Table of mean nearest-neighbour distance, density and formation energy for crystals of space group Im-3m

Calculations with LDA in GPAW 26.7.0 gave the mean nearest-neighbour distance, density and formation energy shown here. The table contains 13 crystals of space group Im-3m.

```
crystal   mean nearest-neighbour distance (Å)  density (g/cm³)  formation energy (eV/atom)
Mn4Zn3Pd                                2.543              8.6                      0.2151
Mg4Au3Rh                                2.749             10.3                     −0.6092
NbAu7                                   2.802             18.0                      0.1670
Al4NiPt3                                2.598             11.6                     −0.8598
Mn4Hg3Pd                                2.712             12.5                      0.3746
Mg4AuRh3                                2.672              8.5                     −0.5185
Nb3Au5                                  2.815             15.3                      0.1340
Ta3Mo5                                  2.733             13.5                     −0.1620
Al4Ni3Pt                                2.510              8.2                     −0.7368
Nb7Au                                   2.799             10.4                     −0.0761
Mn4Ni3Pd                                2.475              8.9                      0.2047
ScAl4Ni3                                2.575              5.2                     −0.3330
Pt3Si7                                  2.456              8.4                     −0.2367
```

Crystals with a higher density mostly have a larger mean nearest-neighbour distance as well. This is a tendency, and exceptions occur. Against the trend, the mean nearest-neighbour distance of Mn4Ni3Pd is smaller than that of ScAl4Ni3, at 2.475 Å against 2.575 Å. This holds although the density of Mn4Ni3Pd is higher, at 8.9 g/cm³ against 5.2 g/cm³. The density ranges from 5.2 g/cm³ for ScAl4Ni3 to 18.0 g/cm³ for NbAu7. Split the table by whether the crystals contain niobium. The 3 that do have a mean density of 14.6 g/cm³. The others average 9.6 g/cm³. LDA tends to underestimate volumes slightly. Densities from LDA are correspondingly slightly high.